Calculations with r2SCAN in GPAW 26.7.0 provide the density of states near the Fermi level, density and mean nearest-neighbour distance of the 10 crystals that contain strontium compiled below. Mean atomic masses were determined from the formulas and are not computed results.

```
crystal             DOS within 0.2 eV of the Fermi level (states/eV per atom)  mean atomic mass (u)  density (g/cm³)  mean nearest-neighbour distance (Å)
Na4SrSeC (P-6m2)                                                        0.191                  38.7            2.623                                2.797
Na4SrCS (P-6m2)                                                         0.196                  32.0            2.261                                2.707
SrGa3Pd (Cmcm)                                                          0.281                  80.6            6.629                                2.666
SrMnCuAs2 (I-4m2)                                                       0.228                  71.2            5.713                                2.660
SrCu2P2 (I4/mmm)                                                        0.228                  55.3            5.475                                2.555
SrNi2Ge2 (I4/mmm)                                                       0.580                  70.1            6.522                                2.540
SrAlP (P4/nmm)                                                          0.193                  48.5            2.954                                2.515
SrFe2P2 (I4/mmm)                                                        0.490                  52.3            5.267                                2.393
SrCu4CS (P-6m2)                                                         0.215                  55.1            5.261                                2.098
SrAl2PbO6 (P4/mmm)                                                      0.488                  44.5            6.861                                2.034
```

SrNi2Ge2 has the highest density of states near the Fermi level in the table (0.580 states/eV per atom), and Na4SrSeC the lowest density of states near the Fermi level (0.191 states/eV per atom). Across the table, density and density of states near the Fermi level tend to increase together: crystals with a higher density mostly have a higher density of states near the Fermi level. The tendency does not hold for SrGa3Pd relative to SrFe2P2: with 6.629 g/cm³ against 5.267 g/cm³, SrGa3Pd has the higher density, but its density of states near the Fermi level of 0.281 states/eV per atom is lower than that of SrFe2P2, 0.490 states/eV per atom. Although the density of SrGa3Pd (6.629 g/cm³) is close to that of SrNi2Ge2 (6.522 g/cm³), the density of states near the Fermi level is 0.281 states/eV per atom for SrGa3Pd and 0.580 states/eV per atom for SrNi2Ge2.